### Calculated defect formation energy and outward shift of the neighbours of point defects in crystals that contain platinum

The defect formation energy and outward shift of the neighbours of 14 point defects in crystals that contain platinum are listed in the table below. All values were calculated at the LDA level with VASP 6.6.1.

```
crystal	crystal structure	defect	defect formation energy (eV)	mean outward shift of neighbours (Å)
YPt2	cubic Laves	Pt-on-Y antisite, cell of 24 atoms	3.5	-0.05
PtBi	NiAs type	Pt vacancy, cell of 31 atoms	0.7	-0.05
YCu4Pt	F-43m	Y vacancy, cell of 23 atoms	4.4	-0.04
PtIr	R-3m	Ir vacancy, cell of 31 atoms	1.5	-0.02
FeNi3Pt4	P-4m2	Fe vacancy, cell of 31 atoms	1.5	-0.02
In2Pt10AsP	Pmmm	As-on-In antisite, cell of 28 atoms	1.9	-0.01
La2Pd3Pt3	P-4m2	Pt vacancy (next to 4 La, 4 Pd and 4 Pt), cell of 31 atoms	1.2	-0.01
TiPd2PtSi4	Pm	Si-on-Pt antisite, cell of 32 atoms	2.4	-0.01
Mg2PtO4	Imma	O vacancy (next to 3 Mg and 1 Pt), cell of 27 atoms	4.4	0.01
PdPtSi2	Pmn2_1	Si vacancy (site 2 of 2), +1.6% biaxial strain in the (001) plane, cell of 31 atoms	1.4	0.01
SrPt2	cubic Laves	Pt vacancy, cell of 23 atoms	2.3	0.03
Al5Ni2Cu2Pt	P3m1	Al-on-Cu antisite (next to 7 Al, 3 Cu and 1 Pt), cell of 30 atoms	-0.2	0.06
YPtBi	half-Heusler	Bi vacancy, cell of 23 atoms	3.6	0.10
NiPtF6	R-3	Pt vacancy, cell of 31 atoms	4.9	0.14
```

No clear relation between the defect formation energy and the outward shift of the neighbours is apparent in this table. The energies reported for the defects, which are all neutral, correspond to the exchange of atoms with the pure elements.